### Band gap, lattice parameter a and density calculated for crystals with the fluorite structure

Calculations with rev-vdW-DF2 in Quantum ESPRESSO 7.5 provided the band gap, lattice parameter a and density of the 6 crystals with the fluorite structure listed here.

```
crystal  band gap (eV)  a (Å)  density (g/cm³)
BeCl2            1.906  5.962             2.50
SnCl2            2.635  6.911             3.82
ZrO2             3.325  5.097             6.18
ZrS2             0.000  6.236             4.25
HgCl2            0.000  6.632             6.18
ZrSe2            0.000  6.565             5.85
```

The density neither rises nor falls consistently down the group in the series ZrO2 6.18 g/cm³, ZrS2 4.25 g/cm³, ZrSe2 5.85 g/cm³. In this table, the band gap and the density show no clear relation. A mean density of 4.17 g/cm³ is found for the 3 crystals that contain chlorine, against 5.43 g/cm³ for the remaining ones.